**Computed density, Fermi velocity and volume per atom for crystals of space group P3m1**

Listed below are 7 crystals of space group P3m1 together with their density, Fermi velocity and volume per atom. These values were obtained from calculations with AM05 performed in SIESTA 5.4.2. Unlike the other columns, the mean atomic mass was derived from the formula of each crystal rather than calculated.

| crystal | mean atomic mass (u) | density (g/cm³) | mean Fermi velocity (×10⁵ m/s) | volume per atom (Å³) |
|---|---|---|---|---|
| TaNbN | 96.0 | 11.992 | 6.40 | 13.287 |
| TaNbC | 95.3 | 11.544 | 3.46 | 13.707 |
| MgSiSb2 | 74.0 | 3.934 | 3.10 | 31.224 |
| Ga2SbN | 68.8 | 5.949 | 5.50 | 19.203 |
| AlWN2 | 59.7 | 8.981 | 2.47 | 11.039 |
| NbVC | 52.0 | 7.025 | 2.38 | 12.280 |
| MgSiAs2 | 50.6 | 3.424 | 2.58 | 24.521 |

Among these crystals, NbVC had the lowest Fermi velocity (2.38 ×10⁵ m/s) and TaNbN the highest (6.40 ×10⁵ m/s). On the whole, the mean atomic mass increased with the Fermi velocity, so that crystals with a higher Fermi velocity mostly had a higher mean atomic mass.

A comparison of Ga2SbN and TaNbC gave a contrary result: Ga2SbN had a higher Fermi velocity (5.50 ×10⁵ m/s, against 3.46 ×10⁵ m/s for TaNbC), but its mean atomic mass was lower (68.8 u, against 95.3 u). For the rest of the table the mean Fermi velocity was 2.88 ×10⁵ m/s, whereas for the 3 crystals that contain nitrogen it was 4.79 ×10⁵ m/s.